The table covers 9 crystals that contain strontium. Its columns give the effective electron mass, Grüneisen parameter, linear thermal expansion coefficient at 300 K and Poisson's ratio, as calculated with PBEsol in VASP.

\begin{tabular}{lrrrrr}
\hline
crystal & structure & electron mass (mₑ) & Grüneisen parameter at 300 K & linear thermal expansion at 300 K (×10⁻⁶/K) & Poisson's ratio \\
\hline
Sr2NCl & R-3m & 0.53 & 1.515 & 16 & 0.2491 \\
Sr4TeSe3 & Pm-3m & 0.36 & 1.516 & 15 & 0.2382 \\
Sr3CaS4 & Pm-3m & 0.40 & 1.513 & 14 & 0.2319 \\
Sr3Ga3Si2GeH3 & R3 & 0.28 & 1.197 & 14 & 0.1803 \\
SrMoO4 & I4\_1/a & 2.34 & 1.218 & 13 & 0.2979 \\
BaSr2Al3Si3H3 & R3 & 0.26 & 1.146 & 12 & 0.1911 \\
SrCaZnN2 & Cmcm & 0.35 & 1.339 & 12 & 0.2788 \\
Sr2ZnN2 & I4/mmm & 0.33 & 1.242 & 11 & 0.2791 \\
SrAs2O6 & P-31m & 0.45 & 0.869 & 6 & 0.2811 \\
\hline
\end{tabular}

Most crystals with a larger effective electron mass also show a higher Poisson's ratio. Compare Sr3CaS4 and Sr2ZnN2. The effective electron mass is 0.40 mₑ for Sr3CaS4 and 0.33 mₑ for Sr2ZnN2. The Poisson's ratio is 0.2319 for Sr3CaS4 and 0.2791 for Sr2ZnN2. So Sr3CaS4 has the larger effective electron mass but the lower Poisson's ratio.